Crystals of space group P4_2/mnm: maximum zone-centre phonon frequency without LO shift, elastic constant C13 and longitudinal speed of sound

Listed below are 12 crystals of space group P4_2/mnm with their maximum zone-centre phonon frequency without LO shift, elastic constant C13 and longitudinal speed of sound. These are calculated values, obtained with MACE-MPA-0 in MACE.

| crystal | max. phonon at Γ, no LO shift (cm⁻¹) | C13 (GPa) | longitudinal speed of sound (km/s) |
|---|---|---|---|
| NbO2 | 534.02 | 190.9 | 7.602 |
| NbNi4P2 | 401.12 | 165.4 | 6.242 |
| Al2TeO6 | 748.48 | 147.7 | 8.368 |
| GeO2 | 775.29 | 146.4 | 7.955 |
| TiO2 | 760.78 | 139.0 | 9.019 |
| Ta2ZnO6 | 853.73 | 133.9 | 6.005 |
| SnO2 | 706.43 | 130.1 | 6.559 |
| CaTa2O6 | 865.13 | 106.5 | 6.292 |
| Ni2TeO6 | 638.69 | 95.3 | 6.060 |
| CdBi2O6 | 598.56 | 83.5 | 4.590 |
| MgCu4P2 | 339.62 | 83.3 | 5.037 |
| CaBi2O6 | 611.93 | 69.7 | 4.724 |

The elastic constant C13 is highest for NbO2 and lowest for CaBi2O6, at 190.9 GPa and 69.7 GPa. The longitudinal speed of sound and the elastic constant C13 tend to rise together: crystals with a higher longitudinal speed of sound mostly show a higher elastic constant C13. An exception can be seen in TiO2, whose longitudinal speed of sound (9.019 km/s) is higher than that of NbO2 (7.602 km/s), while its elastic constant C13 (139.0 GPa) is lower than that of NbO2 (190.9 GPa). The longitudinal speed of sound is 6.242 km/s for NbNi4P2 and 6.292 km/s for CaTa2O6, practically the same. The elastic constant C13, by contrast, is 165.4 GPa and 106.5 GPa respectively.